# Values of mean nearest-neighbour distance and density for crystals of space group P6_3/mmc

For 11 crystals of space group P6_3/mmc, the table gives the mean nearest-neighbour distance and density, all calculated in SIESTA 5.4.2 at the vdW-DF-cx level.

```
crystal	mean nearest-neighbour distance (Å)	density (g/cm³)
ReTe2	2.715	9.480
Nb2Al3Pt	2.622	8.197
GaAgO2	2.036	7.107
GaInO2	2.085	6.911
MoSe2	2.551	6.832
GaCuO2	1.896	6.155
Nb2Al3Ni	2.562	6.089
BaS	3.082	3.594
MgBr2	2.614	3.168
BP	1.877	2.176
K3P	3.281	1.775
```

For this set, the mean nearest-neighbour distance and the density look largely unrelated. The highest density in the table belongs to ReTe2, at 9.480 g/cm³, and the lowest density belongs to K3P, at 1.775 g/cm³.